Defect formation energy, outward shift of the neighbours, maximum shift of a host atom and maximum atomic spin moment of point defects in crystals that contain selenium

The unnamed code was used to calculate the defect formation energy, outward shift of the neighbours, maximum shift of a host atom and maximum atomic spin moment of 6 point defects in crystals that contain selenium with PBEsol, and the results were entered in the table.

| crystal | crystal structure | defect | defect formation energy (eV) | mean outward shift of neighbours (Å) | max. shift of a host atom (Å) | max. spin moment of an atom (μB) |
|---|---|---|---|---|---|---|
| Na2H6SeSO10 | P1 | Na vacancy (site 1 of 2), cell of 39 atoms | 5.79 | 0.1 | 0.290 | 0.115 |
| MgMnCr4Se8 | F-43m | Cr vacancy, cell of 27 atoms | 2.34 | 0.1 | 0.144 | 3.974 |
| Cr4InAgSe8 | F-43m | Ag-on-Se antisite (next to 3 Cr and 1 In), cell of 28 atoms | 2.61 | 0.1 | 0.174 | 2.789 |
| MnSe | Immm | Se-on-Mn antisite, +2% biaxial strain in the (11-20) plane, cell of 36 atoms | 1.32 | 0.2 | 0.215 | 4.090 |
| MnSeO4 | Cmcm | Mn-on-Se antisite, cell of 36 atoms | -3.07 | 0.0 | 0.114 | 3.838 |
| VSeO4 | P2_1/c | O vacancy (next to 1 Se and 2 V), cell of 47 atoms | 3.45 | -0.1 | 0.226 | 0.671 |

The defect formation energy ranged from -3.07 eV for the Mn-on-Se antisite in MnSeO4 to 5.79 eV for the Na vacancy in Na2H6SeSO10. Crystals with a higher defect formation energy tended to have a smaller maximum atomic spin moment. An exception was the Cr vacancy in MgMnCr4Se8: its defect formation energy of 2.34 eV was higher than the -3.07 eV of the Mn-on-Se antisite in MnSeO4, yet its maximum atomic spin moment, 3.974 μB, was larger than that of the Mn-on-Se antisite in MnSeO4, 3.838 μB. For the 3 crystals that contain manganese, the mean defect formation energy came to 0.20 eV. The remaining crystals averaged 3.95 eV.

The defects were taken as neutral, and their energies were given for atoms exchanged with the pure elements.